**Surface energy and mean nearest-neighbour distance of films with (001) faces that contain silicon**

Calculations with PET-OMat-S in UPET 0.3.1 were carried out for 12 films with (001) faces that contain silicon, and the resulting surface energy and mean nearest-neighbour distance are collected in the table.

```
crystal           crystal structure    film  surface energy (J/m²)  mean nearest-neighbour distance (Å)
BaSi2(001)                   P4_332  11.7 Å                    0.5                               2.7077
HfTa2Si4Ge2(001)               C222   6.7 Å                    2.1                               2.6497
Ta3Si4Ge2(001)                 C222  20.0 Å                    2.1                               2.6006
HfPdSi(001)                    Pnma  11.4 Å                    2.1                               2.5683
Ti2Si3Ge(001)                  P2/c   6.4 Å                    1.6                               2.5499
HfTiSi4(001)                   P2/c   9.0 Å                    1.6                               2.5311
HfSi2(001)                     Cmcm   3.6 Å                    1.5                               2.5274
OsSi(001)                     P2_13   7.1 Å                    2.5                               2.4245
TiNiSi2(001)                   Pmmn  14.5 Å                    1.0                               2.3787
CoSi(001)                     P2_13   8.9 Å                    1.9                               2.2951
NiSi(001)                     P2_13   4.5 Å                    0.9                               2.2864
Si2SnO6(001)                   C2/c   7.7 Å                    1.7                               1.6799
```

When mean nearest-neighbour distance is compared with surface energy, no clear pattern is found for these crystals. Of all entries, OsSi(001) has the highest surface energy, at 2.5 J/m², while BaSi2(001) has the lowest surface energy, at 0.5 J/m².